For 10 crystals that contain gold, the longitudinal speed of sound, minimum optical phonon frequency and elastic constant C13 were calculated with MACE-MPA-0 in MACE and collected in the table below. No calculation was needed for the mean atomic mass, which followed from the formula.

| crystal | structure | mean atomic mass (u) | longitudinal speed of sound (km/s) | min. optical phonon at Γ (cm⁻¹) | C13 (GPa) |
|---|---|---|---|---|---|
| LiAu2N | P4/mmm | 103.72 | 3.1 | -112.76 | 24.4 |
| AuSbO2 | R-3m | 87.68 | 3.4 | -104.43 | 66.5 |
| GaAuS2 | P3m1 | 82.70 | 3.5 | 24.31 | 60.5 |
| In4Au | I4_1/a | 131.25 | 2.5 | 36.85 | 32.8 |
| NbAu | P4/nmm | 144.94 | 3.8 | 43.56 | 126.7 |
| NiAuSn2 | P-31m | 123.27 | 3.6 | 43.95 | 54.7 |
| Cu3AuO2 | R-3m | 69.93 | 3.4 | 48.30 | 83.9 |
| LaNi4Au | P-6m2 | 95.11 | 4.3 | 54.27 | 90.7 |
| FeNiAu2 | P4/mmm | 127.12 | 4.0 | 78.44 | 138.4 |
| CuAu | P4/mmm | 130.26 | 3.5 | 138.21 | 124.2 |

- Where the minimum optical phonon frequency was higher, the elastic constant C13 was mostly higher too.
- An example that did not follow was In4Au against AuSbO2. The minimum optical phonon frequency was 36.85 cm⁻¹ for In4Au and -104.43 cm⁻¹ for AuSbO2, yet the elastic constant C13 of In4Au (32.8 GPa) was lower than that of AuSbO2 (66.5 GPa).
- NbAu and NiAuSn2 showed that a similar minimum optical phonon frequency (43.56 cm⁻¹ against 43.95 cm⁻¹) need not mean a similar elastic constant C13: they had 126.7 GPa and 54.7 GPa.
- The highest minimum optical phonon frequency in the table belonged to CuAu (138.21 cm⁻¹), the lowest to LiAu2N (-112.76 cm⁻¹).

Where the phonon table showed a negative frequency, that frequency was in fact imaginary, and the structure was therefore not stable in this form.